Listed below are 12 crystals with the Heusler structure with their lattice parameter a, Drude plasma energy, Fermi velocity and product of resistivity and mean free path. All values were calculated with r2SCAN, using the unnamed plane-wave code.

| crystal | a (Å) | Drude plasma energy (eV) | mean Fermi velocity (×10⁵ m/s) | resistivity × mean free path (×10⁻¹⁶ Ω m²) |
|---|---|---|---|---|
| Ti2NiMo | 6.126 | 3.54 | 3.52 | 15.4 |
| TaAlNi2 | 5.935 | 4.20 | 3.74 | 12.0 |
| AlCu2Ru | 5.871 | 4.90 | 3.96 | 9.8 |
| HfAlNi2 | 6.042 | 4.73 | 3.95 | 9.7 |
| ZrAlNi2 | 6.084 | 4.52 | 3.48 | 9.6 |
| Al2CuAg | 6.170 | 7.31 | 8.80 | 9.4 |
| TaW2Mo | 6.382 | 7.18 | 8.09 | 8.8 |
| Al2NiRh | 5.865 | 6.54 | 5.02 | 7.5 |
| ZrNbMo2 | 6.542 | 8.06 | 5.43 | 5.4 |
| TiTaMo2 | 6.375 | 7.84 | 5.00 | 5.0 |
| TiTaW2 | 6.396 | 8.16 | 5.50 | 4.8 |
| TiTaNb2 | 6.573 | 7.67 | 4.22 | 4.1 |

The smallest lattice parameter a is that of Al2NiRh, 5.865 Å. The largest is that of TiTaNb2, 6.573 Å. As a rule, though with exceptions, a crystal with a higher Drude plasma energy here also has a larger lattice parameter a. Al2NiRh goes against this. Its Drude plasma energy is higher than that of Ti2NiMo (6.54 eV against 3.54 eV), yet its lattice parameter a is smaller (5.865 Å against 6.126 Å). Taking the 6 crystals that contain aluminium, the lattice parameter a averages 5.995 Å, against 6.399 Å for the remainder.